**Calculated work function and maximum atomic spin moment of films that contain cobalt**

The table lists the work function and maximum atomic spin moment of 10 films that contain cobalt, all calculated with PBE in GPAW. A prior relaxation with PBEsol supplies the crystal structures for these calculations.

| crystal | crystal structure | film | work function (eV) | max. spin moment of an atom (μB) |
|---|---|---|---|---|
| Al2CoAg(110) | P4/mmm | 8.1 Å | 4.696 | 0.00 |
| Al2CoCu3(11-20) | R-3m | 3.9 Å | 3.982 | 1.23 |
| Al2Co3Cu3(10-10) | R-3m | 4.7 Å | 4.412 | 1.37 |
| CoIr(001) | – | 9 Å, Ir at the surface | 5.135 | 1.50 |
| CoCu(11-20) | WC type | 8.6 Å | 3.896 | 1.77 |
| CoAg(11-20) | – | 8 Å, Ag at the surface | 4.208 | 1.78 |
| CoCuPt(11-20) | P3m1 | 4.0 Å | 4.797 | 1.98 |
| CoPt(110) | P4/mmm | 5.6 Å | 5.125 | 2.04 |
| FeCo3(110) | Pmmm | 8.0 Å | 3.949 | 2.63 |
| FeCo(010) | Cmmm | 8.0 Å | 4.027 | 2.75 |

CoIr(001) has the largest work function in the table, 5.135 eV, and CoCu(11-20) the smallest, 3.896 eV. The maximum atomic spin moment varies from crystal to crystal without any evident link to the work function. The work function hardly separates Al2CoCu3(11-20) from FeCo3(110), at 3.982 eV and 3.949 eV, while the maximum atomic spin moment does, at 1.23 μB and 2.63 μB.